Calculated effective electron mass, volume per atom and effective hole mass for crystals of two elements

With PBEsol+D3(BJ) in SIESTA, we calculate the effective electron mass, volume per atom and effective hole mass of 8 crystals of two elements and list them below.

```
crystal  structure  electron mass (mₑ)  volume per atom (Å³)  hole mass (mₑ)
Cu2O         Pn-3m               0.909                 12.30           0.316
LiC           Immm               0.523                 10.91           1.596
SiC         P6_3mc               0.487                 10.31           0.625
CaS      rock salt               0.366                 21.69           0.446
Cu2Se        Pn-3m               0.276                 22.42           0.664
AgCl     rock salt               0.252                 19.67           0.613
Cu2S         Pn-3m               0.196                 18.69           0.432
GaAs      wurtzite               0.036                 22.51           0.094
```

The volume per atom ranges from 10.31 Å³ for SiC to 22.51 Å³ for GaAs. The effective electron mass and the volume per atom mostly move in opposite directions in this table. Compare Cu2O and SiC. The effective electron mass of Cu2O is larger, 0.909 mₑ against 0.487 mₑ, but its volume per atom is larger: 12.30 Å³ against 10.31 Å³. Down the group, the volume per atom goes up steadily: Cu2O 12.30 Å³, Cu2S 18.69 Å³, Cu2Se 22.42 Å³.